This table holds Poisson's ratio, transverse speed of sound and longitudinal speed of sound of 6 crystals of space group R3. None of it is measured. I calculated everything with PET-MAD-S 1.6 in UPET.

```
crystal      Poisson's ratio  transverse speed of sound (km/s)  longitudinal speed of sound (km/s)
Li2TaNbO6              0.236                             3.514                                 6.0
Ru4Si3Ge               0.309                             2.827                                 5.4
Pd4Bi4Te3Se            0.332                             1.703                                 3.4
K3SI                   0.292                             1.684                                 3.1
Cu3Au2PdSn6            0.365                             1.628                                 3.5
K6NbPSe8               0.369                             1.232                                 2.7
```

The transverse speed of sound and the Poisson's ratio tend to move in opposite directions here. Ru4Si3Ge and K3SI go against this. Ru4Si3Ge has the higher transverse speed of sound (2.827 km/s against 1.684 km/s), yet its Poisson's ratio is higher: 0.309 against 0.292. The Poisson's ratio is highest for K6NbPSe8, with 0.369, and lowest for Li2TaNbO6, with 0.236.